A computational survey of Debye temperature, Poisson's ratio, density and shear modulus in crystals that contain boron

This table lists 8 crystals that contain boron together with their Debye temperature, Poisson's ratio, density and shear modulus, each computed with MACE-MPA-0 as implemented in MACE 0.3.16. Whether all of these crystals can actually be prepared is not addressed by calculations of this type, and several exist only in theory.

```
crystal     structure  elastic Debye temperature (K)  Poisson's ratio  density (g/cm³)  shear modulus (GPa)
Ti2MnB6          R-3m                        1093.16           0.1442            4.879                  221
Y2Re4Si2BC       C2/m                         327.32           0.3401           10.398                   63
NiPd7B4            Cm                         331.41           0.3721            9.203                   49
Co2NiPtB4          Pm                         430.18           0.3865            9.939                   69
AlGaB4N6           Pm                        1019.34           0.2729            4.093                  149
FeCoB2             Cc                         757.77           0.2579            7.307                  150
Zn2AgBO4        I-42m                         435.34           0.3463            5.981                   50
TaNbB2O8        I-4m2                         727.58           0.2607            6.416                  136
```

The density is highest for Y2Re4Si2BC, at 10.398 g/cm³, and lowest for AlGaB4N6, at 4.093 g/cm³. A higher density is, for the most part, accompanied by a lower Debye temperature. FeCoB2 and Zn2AgBO4 run counter to this tendency. The density of FeCoB2 (7.307 g/cm³) exceeds that of Zn2AgBO4 (5.981 g/cm³), whereas the Debye temperature of FeCoB2 (757.77 K) is higher than that of Zn2AgBO4 (435.34 K).